We report here the density, elastic constant C13, formation energy and Poisson's ratio of 19 crystals that contain gold, each calculated with r2SCAN in the unnamed code.

```
crystal     structure  density (g/cm³)  C13 (GPa)  formation energy (eV/atom)  Poisson's ratio
AuPS4             I-4            4.295       27.1                       -0.10           0.2871
CuAuSn2         P-3m1           10.015       59.9                       -0.08           0.3398
InAuTe2         I-42d            7.055       42.5                       -0.30           0.3504
Au2HgSiTe4      I-42m            7.596       46.8                       -0.07           0.3631
AlInAu2O4        R-3m            9.680      115.7                       -1.53           0.3652
ScAuO2           R-3m            8.240      112.9                       -2.44           0.3654
AgAuSn2         P-3m1            9.711       47.4                       -0.05           0.3675
VAu3           P4/mmm           15.815      129.8                       -0.14           0.3748
AuSn        NiAs type           11.398       61.5                       -0.13           0.3778
AuRu          WC type           15.983      169.0                        0.55           0.3857
AuPb        NiAs type           13.161       54.8                       -0.12           0.3891
AuPt             R-3m           19.963      163.4                        0.03           0.3954
In2CuAu         P-3m1            9.966       70.2                       -0.16           0.4019
InAuPdSn         P3m1           10.509       85.1                       -0.37           0.4022
InAuPd2         P-3m1           12.622      126.3                       -0.25           0.4088
AlAu             R-3m           11.075      119.2                       -0.28           0.4189
Au4W             I4/m           18.990      171.7                        0.45           0.4213
AlCuAu2         I-4m2           13.275      121.5                       -0.25           0.4240
Ag2AuSn         P-6m2           11.317       74.8                        0.10           0.4537
```

Of all entries, Ag2AuSn has the highest Poisson's ratio (0.4537) and AuPS4 the lowest (0.2871). A higher density is, for most entries, accompanied by a higher Poisson's ratio.

For AuPt and Ag2AuSn, the trend does not hold: the density is 19.963 g/cm³ for AuPt and 11.317 g/cm³ for Ag2AuSn, whereas the Poisson's ratio is 0.3954 and 0.4537, respectively, so the Poisson's ratio of AuPt is lower. The density hardly distinguishes AuSn (11.398 g/cm³) from Ag2AuSn (11.317 g/cm³), but the Poisson's ratio does, at 0.3778 and 0.4537.